Electron affinity, ionisation energy and minimum direct gap of films that contain oxygen

None of the values below were measured. The electron affinity, ionisation energy and minimum direct gap of these 10 films that contain oxygen were calculated with r2SCAN in the unnamed plane-wave code.

| crystal | crystal structure | film | electron affinity (eV) | ionisation energy (eV) | minimum direct gap (eV) |
|---|---|---|---|---|---|
| SnSiO4(010) | Cmmm | 15.9 Å | 5.20 | 7.4 | 2.30 |
| NbVO5(010) | Cm | 7.4 Å | 4.96 | 7.3 | 2.42 |
| Ca2Ge3O8(110) | C2/m | 5.1 Å | 3.44 | 7.2 | 3.84 |
| CaSb2O6(11-20) | P-31m | 5.3 Å | 4.33 | 7.2 | 2.87 |
| ScTaO4(010) | C2/c | 5.4 Å | 2.51 | 6.7 | 4.19 |
| LaOF(0001) | R-3m | 20.1 Å | 1.30 | 5.8 | 4.50 |
| BaSrZn2S2O2(010) | Amm2 | 3.9 Å | 2.09 | 5.2 | 3.12 |
| Hf2N2O(100) | C2/m | 17.8 Å | 2.61 | 5.0 | 2.49 |
| AlInCu2O4(11-20) | P-3m1 | 7.8 Å | 3.94 | 4.5 | 0.53 |
| Cs2O(11-20) | R-3m | 8.2 Å | 0.95 | 2.0 | 1.14 |

As a rule, electron affinity and ionisation energy rise together in this table. Not every pair fits. With an electron affinity of 3.94 eV, AlInCu2O4(11-20) is ahead of ScTaO4(010) at 2.51 eV, but its ionisation energy of 4.5 eV is lower than the 6.7 eV of ScTaO4(010). A further case is Hf2N2O(100) set beside LaOF(0001). Here the larger electron affinity belongs to Hf2N2O(100), 2.61 eV against 1.30 eV, yet Hf2N2O(100) comes out with an ionisation energy of 5.0 eV, which is lower than the 5.8 eV of LaOF(0001). Looking at ionisation energy alone, SnSiO4(010) leads with 7.4 eV, and Cs2O(11-20) trails with 2.0 eV.